# Distance to the site's neighbours and change in volume per atom of point defects in crystals that contain gallium

The distance to the site's neighbours and change in volume per atom of 9 point defects in crystals that contain gallium are shown below. They were computed with VASP at the r2SCAN level.

\begin{tabular}{lrrrr}
\hline
crystal & crystal structure & defect & mean distance to neighbours (Å) & change in volume (\%) \\
\hline
AlGa3PN3 & Cm & 16.7\% Zn & 2.118 & -1.550 \\
Ga2InBP4 & Pmm2 & 12.5\% Zn & 2.313 & -0.451 \\
Ga4InP5 & R3m & 25\% Zn & 2.373 & -0.577 \\
Ga2InP3 & P3m1 & Ti-doped, cell of 24 atoms & 2.438 & 1.226 \\
Ga2In3N5 & R3m & S-doped, cell of 30 atoms & 2.482 & 4.271 \\
Ga3In2SbAs4 & R3m & 25\% Cd & 2.641 & -0.466 \\
Ga6Sb5As & Cm & Al-doped, cell of 36 atoms & 2.670 & 0.009 \\
Al7GaSb4As4 & Cm & 14.3\% Cd & 2.721 & 1.675 \\
SrGaAg2 & R-3m & 25\% Ca & 3.487 & -2.062 \\
\hline
\end{tabular}

No clear link between the change in volume per atom and the distance to the site's neighbours appears in these data. S-doped Ga2In3N5 has the largest change in volume per atom in the table (4.271 %). The smallest belongs to SrGaAg2 with 25% Ca (-2.062 %).